## Computed densities of states near the Fermi level for a set of crystals of space group P-3m1

The following table collects densities of states near the Fermi level for 9 crystals of space group P-3m1. These are calculated values, obtained with LDA using FLEUR. These calculations start from structures that had been relaxed with r2SCAN+rVV10, not with the method used for the values themselves. The column with the mean atomic mass is not calculated. Its values follow from the formula of each crystal.

| crystal | DOS within 0.2 eV of the Fermi level (states/eV per atom) | mean atomic mass (u) |
|---|---|---|
| SiGeC | 0.180 | 37.58 |
| Ga2Ge2S5 | 0.121 | 49.45 |
| GeSnC | 0.142 | 67.78 |
| Ga2Ge2Se5 | 0.197 | 75.51 |
| PtWS4 | 0.196 | 84.53 |
| GePbC | 0.179 | 97.28 |
| Ga2Ge2Te5 | 0.359 | 102.52 |
| In2Ge2Te5 | 0.243 | 112.54 |
| Ge2Sb2Te5 | 0.100 | 114.09 |

Of all the crystals listed, Ga2Ge2Te5 has the highest density of states near the Fermi level, at 0.359 states/eV per atom. The lowest density of states near the Fermi level belongs to Ge2Sb2Te5, at 0.100 states/eV per atom. If we compare the density of states near the Fermi level with the mean atomic mass, no clear pattern appears in this set of crystals. The series Ga2Ge2S5 0.121 states/eV per atom, Ga2Ge2Se5 0.197 states/eV per atom, Ga2Ge2Te5 0.359 states/eV per atom differs in a single element, taken further down the same group each time. Along it the density of states near the Fermi level grows at every step.